Calculated minimum direct gap, effective electron mass and mean nearest-neighbour distance of crystals that contain tin

The following table gives the minimum direct gap, effective electron mass and mean nearest-neighbour distance of 11 crystals that contain tin, as calculated in VASP with r2SCAN.

| crystal | minimum direct gap (eV) | electron mass (mₑ) | mean nearest-neighbour distance (Å) |
|---|---|---|---|
| SnBrCl (Cmmm) | 2.196 | 0.3 | 2.8835 |
| SiGeSnSe6 (Cc) | 1.657 | 0.4 | 2.3448 |
| Si2GeSnO8 (P-1) | 3.349 | 0.3 | 1.8061 |
| BaZr2SnO6 (Pmm2) | 3.277 | 0.8 | 2.1579 |
| KAlSnO4 (P31c) | 3.335 | 0.5 | 1.9359 |
| KYSn2O6 (Fm-3m) | 2.489 | 0.2 | 2.1804 |
| K2SnPbCl6 (P4/mmm) | 1.491 | 0.2 | 2.9998 |
| Ba2SnO4 (I4/mmm) | 3.761 | 0.4 | 2.2363 |
| YNbNi2Sn2 (R3m) | 0.950 | 0.5 | 2.5516 |
| Ba2SrSn3O9 (P4/mmm) | 2.344 | 0.2 | 2.2194 |
| TiSnPb2O6 (I4/m) | 2.809 | 0.4 | 2.1152 |

- In most cases, a larger mean nearest-neighbour distance goes together with a smaller minimum direct gap.
- Comparing Ba2SnO4 with TiSnPb2O6 shows an exception. The mean nearest-neighbour distance of Ba2SnO4 is larger (2.2363 Å against 2.1152 Å), while its minimum direct gap is larger (3.761 eV against 2.809 eV).
- Two crystals with nearly equal mean nearest-neighbour distance are Ba2SnO4 (2.2363 Å) and Ba2SrSn3O9 (2.2194 Å). Their minimum direct gap still differs clearly: 3.761 eV for Ba2SnO4, 2.344 eV for Ba2SrSn3O9.

The calculations do not establish that every crystal here can be made, and a few exist only on paper.